Crystals that contain sulfur, minimum direct gaps

For 13 crystals that contain sulfur, we calculated the minimum direct gaps with r2SCAN, using VASP. The results are collected in the following table. For the geometry, we used structures that had already been relaxed with PBE. Keep in mind that the mean atomic mass comes from the chemical formula, not from the calculations.

| crystal | structure | minimum direct gap (eV) | mean atomic mass (u) |
|---|---|---|---|
| Li8S3O | Pm-3m | 3.576 | 14.0 |
| K2Al2SO3 | R-3m | 3.428 | 26.5 |
| Na2SO | P31m | 1.974 | 23.5 |
| CdS2 | Pa-3 | 1.807 | 58.8 |
| Mg2HgS3 | P6_3mc | 1.475 | 57.6 |
| Tl2SnAs2S6 | P-3 | 1.385 | 79.1 |
| HfS2 | P4_2/nmc | 1.110 | 80.9 |
| Li2CS3 | C2/m | 1.053 | 20.3 |
| KInSO | Pmm2 | 0.732 | 50.5 |
| HgPbS2 | R3m | 0.697 | 118.0 |
| Na3Bi2PS6 | P-3m1 | 0.694 | 59.2 |
| GeSnTeS | R3m | 0.550 | 87.8 |
| SnPb2SeS2 | P3m1 | 0.361 | 112.7 |

The mean atomic mass and the minimum direct gap tend to move in opposite directions: where the mean atomic mass is higher, the minimum direct gap is usually smaller. This does not hold for CdS2 and Li2CS3. The mean atomic mass of CdS2 is higher (58.8 u against 20.3 u), but its minimum direct gap of 1.807 eV is larger than the 1.053 eV of Li2CS3. The tendency also breaks down for Tl2SnAs2S6 and KInSO. Although Tl2SnAs2S6 has a higher mean atomic mass than KInSO, 79.1 u versus 50.5 u, its minimum direct gap of 1.385 eV is larger than the 0.732 eV of KInSO. Of all crystals here, SnPb2SeS2 comes out with the smallest minimum direct gap, 0.361 eV. At the other end is Li8S3O, with 3.576 eV. The mean minimum direct gap is 2.428 eV for the 4 crystals that contain oxygen and 1.015 eV for all others.